The table lists the minimum direct gaps of 7 crystals that contain carbon, calculated with PBEsol in ABINIT 10.8.3. Relaxation of the structures was done first, with LDA. The mean atomic mass is not a calculated result. It follows from the formula.

<table>
<tr><th>crystal</th><th>structure</th><th>mean atomic mass (u)</th><th>minimum direct gap (eV)</th></tr>
<tr><td>SiSnC3</td><td>R3m</td><td>36.57</td><td>0.23</td></tr>
<tr><td>Sc2CS</td><td>R3m</td><td>33.50</td><td>0.69</td></tr>
<tr><td>HfSi7C8</td><td>P3m1</td><td>29.45</td><td>1.24</td></tr>
<tr><td>Ga2CS</td><td>R3m</td><td>45.88</td><td>1.26</td></tr>
<tr><td>TiSi7C8</td><td>P3m1</td><td>21.28</td><td>1.46</td></tr>
<tr><td>Al2CS</td><td>R3m</td><td>24.51</td><td>1.63</td></tr>
<tr><td>SiC</td><td>P6_3mc</td><td>20.05</td><td>3.03</td></tr>
</table>

- The largest minimum direct gap in the table belongs to SiC (3.03 eV), the smallest to SiSnC3 (0.23 eV).
- The tendency is clear but not strict: a larger minimum direct gap usually means a lower mean atomic mass.
- Ga2CS goes against this: its minimum direct gap is larger than that of Sc2CS (1.26 eV against 0.69 eV), yet its mean atomic mass is higher (45.88 u against 33.50 u).
- HfSi7C8 and Ga2CS have nearly the same minimum direct gap (1.24 eV and 1.26 eV) but clearly different mean atomic mass (29.45 u and 45.88 u).